For 14 crystals of space group Pm, the band gaps were calculated with LDA using SIESTA 5.4.2 and are given below. The crystal structures had previously been relaxed with rev-vdW-DF2. Unlike the other columns, the mean atomic mass is derived directly from the formula rather than calculated.

```
crystal      band gap (eV)  mean atomic mass (u)
W4Te7Se               0.76                 142.3
W2Mo2Te6SeS           0.58                 119.7
WMoTe3S               0.48                 115.8
Mo4Te7Se              0.64                 113.0
Nb4Te7Se              0.00                 112.0
W2Mo2TeSe7            0.87                 103.3
MgGeTe3               0.20                  95.9
Ge3SnTeSe3            0.47                  87.6
Ge2Sn2Se3S            0.54                  81.5
Ge4TeSe2S             0.51                  76.0
Ge4TeSeS2             0.63                  70.2
ZnSnO2                0.59                  54.0
WMoO6                 1.23                  47.0
AlB5As6               0.63                  44.2
```

The band gap shows no clear dependence on the mean atomic mass among these crystals. Values of band gap extend from 0.00 eV, calculated for Nb4Te7Se, up to 1.23 eV, calculated for WMoO6.